Mean nearest-neighbour distance, density and lattice parameter c of crystals with the rutile structure from calculation

Calculations with SevenNet 0.13.0 at the SevenNet-l3i5 level yielded the mean nearest-neighbour distance, density and lattice parameter c reported below for 11 crystals with the rutile structure.

| crystal | mean nearest-neighbour distance (Å) | density (g/cm³) | c (Å) |
|---|---|---|---|
| VF2 | 2.11 | 3.717 | 3.3068 |
| GeO2 | 1.90 | 5.952 | 2.9082 |
| VS2 | 2.31 | 3.692 | 3.2660 |
| Ti2N | 2.08 | 4.880 | 3.0363 |
| PbO2 | 2.19 | 9.028 | 3.4763 |
| SnO2 | 2.09 | 6.615 | 3.2428 |
| OsS2 | 2.32 | 8.075 | 3.5435 |
| ThO2 | 2.34 | 8.325 | 3.7391 |
| MgH2 | 1.94 | 1.427 | 3.0024 |
| SiO2 | 1.78 | 4.135 | 2.6927 |
| Zr2N | 2.28 | 6.650 | 3.3132 |

In general, a larger lattice parameter c goes along with a larger mean nearest-neighbour distance in this set. For PbO2 and VS2 the tendency does not hold. With 3.4763 Å, the lattice parameter c of PbO2 is larger than the 3.2660 Å of VS2, yet its mean nearest-neighbour distance, 2.19 Å, is smaller than 2.31 Å.

Of all entries, ThO2 shows the largest lattice parameter c, 3.7391 Å, and SiO2 the smallest, 2.6927 Å. Replacing one element by its heavier group neighbour raises the lattice parameter c at each step of the series SiO2 2.6927 Å, GeO2 2.9082 Å, SnO2 3.2428 Å, PbO2 3.4763 Å.